The table lists the distance to the site's neighbours, substitution energy and change in volume per atom of 9 chlorine-doped crystals. All values were calculated with SevenNet-0 in SevenNet 0.13.0.

| crystal | crystal structure | defect | mean distance to neighbours (Å) | substitution energy (eV) | change in volume (%) |
|---|---|---|---|---|---|
| HgS | zinc blende | Cl-doped, cell of 32 atoms | 2.947 | -1.042 | 1.43 |
| Cd4HgS5 | R3m | Cl-doped, cell of 30 atoms | 2.872 | -0.813 | 1.48 |
| MgZn2HgS4 | P3m1 | Cl-doped, cell of 32 atoms | 2.722 | -0.646 | 0.74 |
| YAgO2 | P6_3/mmc | Cl-doped, cell of 32 atoms | 2.681 | 1.589 | 1.99 |
| InCu3O2 | R-3m | Cl-doped, cell of 24 atoms | 2.489 | 1.517 | 6.56 |
| Zr3O | P6_322 | Cl-doped, cell of 24 atoms | 2.461 | 4.248 | 2.32 |
| TiO2 | P4_2/mnm | Cl-doped, cell of 24 atoms | 2.404 | 2.523 | 5.41 |
| Mg3ZnO4 | Pmm2 | Cl-doped, cell of 32 atoms | 2.364 | 3.781 | 5.11 |
| PtIrO4 | P-42_1m | Cl-doped, cell of 24 atoms | 2.283 | 1.944 | 3.46 |

In most cases, a higher substitution energy goes with a smaller distance to the site's neighbours. One exception concerns Cl-doped Zr3O and Cl-doped PtIrO4. Of the two, Cl-doped Zr3O has the higher substitution energy, at 4.248 eV compared with 1.944 eV. Its distance to the site's neighbours of 2.461 Å is nevertheless larger than the 2.283 Å found for Cl-doped PtIrO4. Across the table, the substitution energy is highest for Cl-doped Zr3O and lowest for Cl-doped HgS. The two values are 4.248 eV and -1.042 eV.